**Minimum direct gap and ionisation energy: values for films that contain arsenic**

The table below gives the minimum direct gap and ionisation energy of 19 films that contain arsenic, all calculated with LAK in VASP 6.6.1. The crystal structures had previously been relaxed with r2SCAN.

```
crystal            crystal structure    film  minimum direct gap (eV)  ionisation energy (eV)
YAsO4(001)                    I4_1/a  11.1 Å                    4.739                   7.758
AlAs(10-10)                 wurtzite  10.4 Å                    2.347                   5.646
Al2AsP(11-20)                    R3m   7.9 Å                    2.130                   5.921
GaIn4As5(11-20)                  R3m   4.2 Å                    1.995                   5.362
Al2GaAs2P(11-20)                P3m1   7.9 Å                    1.951                   5.688
Al3AsPN(11-20)                  P3m1   7.3 Å                    1.906                   5.545
Al5SbAs2P2(010)                 Imm2   4.0 Å                    1.794                   5.101
GaInAs2(11-20)                  P3m1   8.3 Å                    1.704                   5.387
BAs(110)                 zinc blende  11.8 Å                    1.676                   5.403
GaAs(110)                zinc blende  12.1 Å                    1.665                   5.229
In3As2P(100)                    Imm2   8.5 Å                    1.498                   5.334
BeSiAs2(110)                   I-42d  15.1 Å                    1.446                   5.464
AlIn2As3(010)                   Imm2  18.9 Å                    1.444                   5.253
Al3GaBiAs3(11-20)                R3m  10.3 Å                    1.177                   4.784
InAs(110)                zinc blende  12.9 Å                    1.107                   5.177
Al2InBi2As(010)                   Cm   8.9 Å                    1.087                   4.596
In3SbAsP(100)                   Imm2   6.5 Å                    0.947                   4.877
AlGa2Sb2As(100)                 Imm2   8.6 Å                    0.889                   4.854
BSi2As(110)                    I-42d   3.6 Å                    0.772                   4.905
```

The minimum direct gap is largest for YAsO4(001) and smallest for BSi2As(110), the two values being 4.739 eV and 0.772 eV. On the whole, the minimum direct gap is larger where the ionisation energy is higher. Compared with Al5SbAs2P2(010), BeSiAs2(110) has the higher ionisation energy (5.464 eV against 5.101 eV) and yet the smaller minimum direct gap (1.446 eV against 1.794 eV). BSi2As(110) and Al3GaBiAs3(11-20) also depart from the tendency: BSi2As(110) has the higher ionisation energy (4.905 eV against 4.784 eV), yet its minimum direct gap of 0.772 eV is smaller than the 1.177 eV of Al3GaBiAs3(11-20).